Summary of calculated density and formation energy in crystals of space group Pmmm

Here we summarize PBE calculations in VASP 6.6.1 of the density and formation energy for 10 crystals of space group Pmmm. The column with the mean atomic mass needs no calculation, since it follows from the formula.

| crystal | mean atomic mass (u) | density (g/cm³) | formation energy (eV/atom) |
|---|---|---|---|
| TiTa2NbAl12 | 51.7 | 5.38 | −0.3704 |
| Pd5Pt | 121.2 | 13.13 | −0.0096 |
| Al7Co4Pt | 51.6 | 5.69 | −0.4127 |
| ZrTi2VSi4 | 43.8 | 4.82 | −0.4428 |
| NaLi3H4 | 6.0 | 1.03 | −0.3183 |
| CsNaCd8Sb6 | 111.6 | 5.79 | −0.1402 |
| CsNaCd8As6 | 94.0 | 5.65 | −0.1907 |
| Hf2NbVSi4 | 76.6 | 7.94 | −0.3425 |
| CsNaCd8Bi6 | 144.3 | 7.13 | −0.0756 |
| Zr3HfS8 | 59.1 | 4.82 | −1.2575 |

The density spans from 1.03 g/cm³ for NaLi3H4 to 13.13 g/cm³ for Pd5Pt. Crystals with a higher mean atomic mass mostly have a higher density as well, though the trend is not strict. Compare CsNaCd8Sb6 and Hf2NbVSi4. The mean atomic mass is higher for CsNaCd8Sb6 (111.6 u against 76.6 u), but the density of CsNaCd8Sb6 is lower (5.79 g/cm³ against 7.94 g/cm³), contrary to the trend. Although CsNaCd8Sb6 has heavier atoms than Hf2NbVSi4, its density is lower. This is because its volume per atom is larger, 32.0 Å³ compared with 16.0 Å³. Along CsNaCd8As6 5.65 g/cm³, CsNaCd8Sb6 5.79 g/cm³, CsNaCd8Bi6 7.13 g/cm³, where one element moves down its group and the rest stays the same, the density goes up at every step. These calculations do not settle whether each crystal can be made. A few of them have so far been described only on paper.